What follows is a table of 6 crystals of space group C2/m that contain oxygen with their entropy at 298 K, minimum optical phonon frequency and transverse speed of sound, each value calculated with PBEsol in VASP.

| crystal | entropy at 298 K (J/(K·mol of atoms)) | min. optical phonon at Γ (cm⁻¹) | transverse speed of sound (km/s) |
|---|---|---|---|
| Al2O3 | 11.90 | 185.7 | 5.3 |
| Sc2Si2O7 | 15.01 | 140.3 | 4.6 |
| In2Si2O7 | 17.24 | 106.9 | 3.6 |
| TiO2 | 16.95 | 121.4 | 4.1 |
| Sc2O3 | 17.60 | 100.6 | 3.9 |
| Lu2Si2O7 | 17.99 | 89.3 | 3.2 |

Al2O3 comes out with the highest minimum optical phonon frequency in the table (185.7 cm⁻¹), and Lu2Si2O7 with the lowest minimum optical phonon frequency (89.3 cm⁻¹). The order by entropy at 298 K is the exact reverse of the order by minimum optical phonon frequency for every crystal in the table.